**Lattice parameter b, mean nearest-neighbour distance and lattice parameter c of crystals of space group Cmmm that contain bromine**

For 6 crystals of space group Cmmm that contain bromine, the lattice parameter b, mean nearest-neighbour distance and lattice parameter c were calculated with r2SCAN, using GPAW. The results are given in the following table. The mean atomic mass required no calculation of the crystal and was obtained from the formula alone.

```
crystal	b (Å)	mean atomic mass (u)	mean nearest-neighbour distance (Å)	c (Å)
Cs2PbPBr	11.72	116.8	3.116	5.41
Ag2PbPBr	7.55	106.8	2.592	5.89
Rb2PbPBr	10.80	97.8	3.042	5.38
CsAsBr4	11.00	87.9	2.792	4.09
K2PbPBr	10.09	79.3	2.983	5.35
Na2PbPBr	8.72	72.8	2.821	5.33
```

A tendency was apparent for the mean atomic mass to be higher in crystals whose lattice parameter c was larger. This did not hold for Ag2PbPBr and Cs2PbPBr. The lattice parameter c of Ag2PbPBr, 5.89 Å, exceeded that of Cs2PbPBr, 5.41 Å, but the mean atomic mass of Ag2PbPBr was lower, at 106.8 u against 116.8 u. The series Na2PbPBr 5.33 Å, K2PbPBr 5.35 Å, Rb2PbPBr 5.38 Å, Cs2PbPBr 5.41 Å showed a lattice parameter c that rose with each step down the group.